**A table of shear modulus, volume per atom and Fermi velocity for crystals of space group P4/mmm**

I calculated the shear modulus, volume per atom and Fermi velocity of 10 crystals of space group P4/mmm with r2SCAN, using VASP, and the values are collected below.

| crystal | shear modulus (GPa) | volume per atom (Å³) | mean Fermi velocity (×10⁵ m/s) |
|---|---|---|---|
| TiNbSi2 | 46.91 | 16.8 | 4.134 |
| VGa | 74.10 | 13.7 | 4.150 |
| Cd2TeS | 30.43 | 24.5 | 4.787 |
| TiMoN2 | 125.01 | 9.8 | 5.493 |
| ZrMoCN | 170.52 | 11.3 | 5.993 |
| AgInTe2 | 24.37 | 27.3 | 7.750 |
| SrAgO2 | 53.59 | 14.9 | 8.421 |
| HfTaC2 | 222.76 | 11.7 | 8.509 |
| MnPt | 81.37 | 15.0 | 9.904 |
| CuPbPF | 32.08 | 18.9 | 10.736 |

Most crystals with a larger volume per atom have a lower shear modulus. One exception is HfTaC2: its volume per atom is larger than that of TiMoN2 (11.7 Å³ against 9.8 Å³), yet its shear modulus is higher (222.76 GPa against 125.01 GPa). Of all entries, HfTaC2 shows the highest shear modulus, at 222.76 GPa, while the lowest shear modulus belongs to AgInTe2, at 24.37 GPa.